**Crystals that contain magnesium: effective electron mass and mean nearest-neighbour distance**

The table below lists the effective electron mass and mean nearest-neighbour distance of 14 crystals that contain magnesium. All values were calculated with PBE+D3 in SIESTA 5.4.2.

\begin{tabular}{lrrr}
\hline
crystal & structure & electron mass (mₑ) & mean nearest-neighbour distance (Å) \\
\hline
MgZnO2 & P3m1 & 0.248 & 1.99 \\
Mg3CdI2N2 & Cmm2 & 0.244 & 2.29 \\
MgZnAl4O8 & F-43m & 0.351 & 1.94 \\
MgZnTe2 & P-4m2 & 0.133 & 2.71 \\
MgZnSn2O6 & R3 & 0.217 & 2.07 \\
Rb2CaMgF6 & Fm-3m & 0.486 & 2.27 \\
Mg2PI & R3m & 0.188 & 2.56 \\
MgZn4Se5 & R3m & 0.113 & 2.48 \\
Mg2CdHg3Te6 & C2 & 0.065 & 2.79 \\
MgSnO2 & P4mm & 0.497 & 2.09 \\
MgZn3Te4 & P-43m & 0.107 & 2.69 \\
Mg2Cd3HgTe6 & C2 & 0.095 & 2.80 \\
Mg3AsP & Pmm2 & 0.156 & 2.62 \\
Mg2ZnCd3O6 & Cm & 0.159 & 2.04 \\
\hline
\end{tabular}

Of all crystals in the table, MgSnO2 has the largest effective electron mass, 0.497 mₑ, while Mg2CdHg3Te6 has the smallest effective electron mass, 0.065 mₑ. It can be seen that mean nearest-neighbour distance and effective electron mass mostly run in opposite directions: the crystals with a larger mean nearest-neighbour distance usually have a smaller effective electron mass. An exception to this tendency is formed by Mg3CdI2N2 and Mg2ZnCd3O6. The mean nearest-neighbour distance of Mg3CdI2N2 is larger (2.29 Å against 2.04 Å), yet its effective electron mass (0.244 mₑ) is larger than that of Mg2ZnCd3O6 (0.159 mₑ). The table can be split into the 4 crystals that contain tellurium and the rest. The mean effective electron mass is 0.100 mₑ for the first group and 0.266 mₑ for the second.